### Films with (111) faces: band gap and electron affinity

Here we have calculated the band gap and electron affinity for 13 films with (111) faces, using PBE as the method and VASP 6.6.1 as the program, and collected the results in a table.

```
crystal         crystal structure                     film  band gap (eV)  electron affinity (eV)
C(111)                    diamond         16.5 Å, H-capped           2.64                     0.8
Li2S(111)            antifluorite                   16.5 Å           3.58                     1.1
K2S(111)             antifluorite                   12.9 Å           2.05                     1.1
BaF2(111)                fluorite                    7.2 Å           5.99                     1.2
SrF2(111)                fluorite                   13.5 Å           6.30                     1.4
Ca2HF3(111)                     –   13 Å, H at the surface           4.58                     1.4
Mg3P2(111)                  Pn-3m                   13.9 Å           1.31                     3.0
Cs2TeCl6(111)               Fm-3m                   12.5 Å           2.83                     3.3
Si(111)                   diamond         19.0 Å, H-capped           0.86                     3.9
Li4Cu2Te3(111)                  –  11 Å, Cu at the surface           0.92                     4.1
Ge(111)                   diamond          6.7 Å, H-capped           0.57                     4.1
Cu2O(111)                   Pn-3m                    7.4 Å           0.54                     4.3
Ag2O(111)                   Pn-3m                   11.1 Å           0.36                     4.7
```

If we sort the table by electron affinity, Ag2O(111) comes out on top with 4.7 eV, and C(111) sits at the bottom with 0.8 eV. In most cases, the crystal with the larger band gap of a pair is also the one whose electron affinity is smaller, so one property tends to fall as the other rises. We should not expect the rule to hold for every pair. For SrF2(111) and C(111), the band gap values are 6.30 eV and 2.64 eV, so SrF2(111) has the larger one, but the electron affinity values are 1.4 eV and 0.8 eV, and the electron affinity of SrF2(111) is larger. The mean electron affinity is 1.3 eV for the 3 crystals that contain fluorine and 3.0 eV for the crystals that remain.